Values of distance to the site's neighbours and change in volume per atom calculated for point defects in crystals that contain magnesium

We calculated the distance to the site's neighbours and change in volume per atom of 10 point defects in crystals that contain magnesium with SevenNet-l3i5 in SevenNet and list the results below.

```
crystal     crystal structure                                                              defect  mean distance to neighbours (Å)  change in volume (%)
MgO                      R-3m  P-doped, −2.4% biaxial strain in the (111) plane, cell of 32 atoms                             2.26                  2.80
MgZn2CdO4                  Pm                                           P-doped, cell of 32 atoms                             2.42                  2.57
MgCu2             cubic Laves                                          Ag-doped, cell of 24 atoms                             2.59                  2.20
Sr2MgReO6               Fm-3m                                           F-doped, cell of 40 atoms                             2.08                  0.55
Mg2Zn2SeS3               P3m1                                          As-doped, cell of 32 atoms                             2.39                  0.08
Ba2MgGa7                P-4m2                                          Ag-doped, cell of 40 atoms                             2.70                 -0.30
MgZnO2                  I-42d                  12.5% Li, +0.75% biaxial strain in the (001) plane                             2.01                 -0.48
MgZnCdO3                P-3m1                                                            12.5% Ga                             2.08                 -0.92
Mg4ZnO5                  R-3m                                          Li-doped, cell of 40 atoms                             2.18                 -1.09
Li2MgTl               Heusler                                                            12.5% Zn                             2.86                 -1.32
```

No crystal in the table exceeds Li2MgTl with 12.5% Zn in distance to the site's neighbours, at 2.86 Å, and none falls below MgZnO2 with 12.5% Li, at 2.01 Å. Knowing the distance to the site's neighbours of a crystal in this set says little about its change in volume per atom. The distance to the site's neighbours is 2.42 Å for P-doped MgZn2CdO4 and 2.39 Å for As-doped Mg2Zn2SeS3, nearly equal, whereas the change in volume per atom is clearly different at 2.57 % and 0.08 % respectively. Of the crystals listed, 6 contain oxygen. Their distance to the site's neighbours averages 2.17 Å, that of the others 2.63 Å.